**Films with (010) faces: electron affinity and minimum direct gap**

Below are calculated values of electron affinity and minimum direct gap for 8 films with (010) faces. The calculations used SCAN in GPAW 26.7.0. Structures were relaxed beforehand with PBE.

\begin{tabular}{lrrrr}
\hline
crystal & crystal structure & film & electron affinity (eV) & minimum direct gap (eV) \\
\hline
Ga3Sb2P(010) & Imm2 & 12.7 Å & 4.333 & 0.47 \\
GaIn2SbAs2(010) & Imm2 & 6.5 Å & 4.245 & 0.72 \\
Al3GaAs3P(010) & Cm & 10.0 Å & 4.453 & 1.45 \\
Ga3AsP2(010) & Imm2 & 11.8 Å & 4.159 & 1.66 \\
AlGa4P5(010) & Imm2 & 9.7 Å & 4.469 & 1.79 \\
Ga3AlAs4(010) & Cm & 8.1 Å & 3.854 & 1.80 \\
Al2GaAs2P(010) & Imm2 & 12.0 Å & 4.103 & 1.96 \\
YF3(010) & Pnma & 10.4 Å & 1.749 & 7.89 \\
\hline
\end{tabular}

The minimum direct gap ranges from 0.47 eV for Ga3Sb2P(010) to 7.89 eV for YF3(010). A larger electron affinity usually goes with a smaller minimum direct gap here. This is a tendency, not a strict rule. AlGa4P5(010) and GaIn2SbAs2(010) do not fit the tendency. The electron affinity is 4.469 eV for AlGa4P5(010) and 4.245 eV for GaIn2SbAs2(010). The minimum direct gap is 1.79 eV for AlGa4P5(010) and 0.72 eV for GaIn2SbAs2(010), so the minimum direct gap of AlGa4P5(010) is larger. The mean minimum direct gap is 1.47 eV for the 5 crystals that contain phosphorus. It is 3.47 eV for the remaining ones.